Below are 10 crystals of space group C2/m with their formation energy and volume per atom, as calculated in VASP with PBEsol. Unlike the other columns, the mean atomic mass needs no calculation beyond the formula. Keep in mind that these calculations say nothing about whether every crystal here can be made. Some are known only on paper.

```json
[
  {"crystal": "BaSi2O5", "mean atomic mass (u)": 34, "formation energy (eV/atom)": -2.7877, "volume per atom (Å³)": 11.318},
  {"crystal": "Li3TiAl2O6", "mean atomic mass (u)": 18, "formation energy (eV/atom)": -2.7239, "volume per atom (Å³)": 8.496},
  {"crystal": "YAl2Cu3O6", "mean atomic mass (u)": 36, "formation energy (eV/atom)": -2.1792, "volume per atom (Å³)": 11.451},
  {"crystal": "Na2LiY3S6", "mean atomic mass (u)": 43, "formation energy (eV/atom)": -1.8885, "volume per atom (Å³)": 21.333},
  {"crystal": "Na3Li3Br2Cl4", "mean atomic mass (u)": 33, "formation energy (eV/atom)": -1.7708, "volume per atom (Å³)": 20.490},
  {"crystal": "PdPtSi", "mean atomic mass (u)": 110, "formation energy (eV/atom)": -0.7212, "volume per atom (Å³)": 15.195},
  {"crystal": "Ta3NbC2", "mean atomic mass (u)": 110, "formation energy (eV/atom)": -0.6327, "volume per atom (Å³)": 13.675},
  {"crystal": "Cd6Te3Se2S", "mean atomic mass (u)": 104, "formation energy (eV/atom)": -0.3480, "volume per atom (Å³)": 24.293},
  {"crystal": "Rb4NCl", "mean atomic mass (u)": 65, "formation energy (eV/atom)": -0.3211, "volume per atom (Å³)": 45.648},
  {"crystal": "In2Ni3Sb2", "mean atomic mass (u)": 93, "formation energy (eV/atom)": -0.2059, "volume per atom (Å³)": 17.661}
]
```

The largest volume per atom in the table belongs to Rb4NCl (45.648 Å³), the smallest volume per atom to Li3TiAl2O6 (8.496 Å³). There is a rough trend that the volume per atom is larger where the formation energy is higher. The trend breaks for Ta3NbC2 and Na2LiY3S6. Ta3NbC2 has a formation energy of -0.6327 eV/atom and Na2LiY3S6 one of -1.8885 eV/atom, yet the volume per atom is 13.675 Å³ for Ta3NbC2 and 21.333 Å³ for Na2LiY3S6, so smaller for Ta3NbC2. In2Ni3Sb2 and Cd6Te3Se2S also go against the trend: the formation energy of In2Ni3Sb2 is higher (-0.2059 eV/atom against -0.3480 eV/atom), yet its volume per atom is smaller (17.661 Å³ against 24.293 Å³). The 3 crystals that contain oxygen have a mean volume per atom of 10.422 Å³, the others one of 22.614 Å³.